Point defects in crystals that contain tungsten: calculated defect formation energy and density of states near the Fermi level

The table below lists the calculated defect formation energy and density of states near the Fermi level of 7 point defects in crystals that contain tungsten. All values were obtained with r2SCAN in VASP 6.6.1.

```
crystal	crystal structure	defect	defect formation energy (eV)	DOS within 0.4 eV of the Fermi level (states/eV per atom)
NbW2S6	–	S-on-W antisite (site 1 of 2), sheet, cell of 27 atoms	5.1	0.357
WP2	C2/m	C interstitial, cell of 37 atoms	3.5	0.273
Al10WMo	P312	W-on-Al antisite (site 2 of 5), cell of 36 atoms	1.0	0.280
Ta8W	I4/mmm	H interstitial, cell of 28 atoms	-0.5	1.075
WSiC2	P3m1	Si-on-W antisite (site 2 of 3), cell of 48 atoms	-0.8	0.323
TiNbAl12W2	Pmmm	Nb-on-W antisite, cell of 32 atoms	-1.3	0.227
Ta3W2	Fmmm	O interstitial, cell of 36 atoms	-3.6	0.696
```

No clear connection between the defect formation energy and the density of states near the Fermi level emerges from these values. The density of states near the Fermi level ranges from 0.227 states/eV per atom for the Nb-on-W antisite in TiNbAl12W2 up to 1.075 states/eV per atom for the H interstitial in Ta8W.

The defects are neutral, and their energies refer to atoms exchanged with the pure elements.